A look at mean nearest-neighbour distance and density in crystals of space group P6_3/m

Here are 9 crystals of space group P6_3/m, each with its mean nearest-neighbour distance and density. The numbers come from calculations with PET-OMAD-S, run in UPET 0.3.1.

| crystal | mean nearest-neighbour distance (Å) | density (g/cm³) |
|---|---|---|
| Ge3N4 | 1.8357 | 5.25 |
| RbMo3Te3 | 2.8627 | 6.58 |
| InMo3Se3 | 2.6961 | 7.13 |
| Si3N4 | 1.7373 | 3.17 |
| Ga3NO3 | 1.8560 | 4.91 |
| Si3P4 | 2.2398 | 2.33 |
| BaMo3Se3 | 2.7329 | 7.18 |
| InMo3S3 | 2.5546 | 6.23 |
| Si3As4 | 2.3877 | 3.72 |

The mean nearest-neighbour distance spans a range from 1.7373 Å for Si3N4 to 2.8627 Å for RbMo3Te3. There is a clear tendency here. The mean nearest-neighbour distance is usually larger when the density is higher. The tendency does not hold for Ge3N4 and Si3P4. Of the two, Ge3N4 has the higher density, at 5.25 g/cm³ compared with 2.33 g/cm³. But its mean nearest-neighbour distance of 1.8357 Å is smaller than the 2.2398 Å of Si3P4.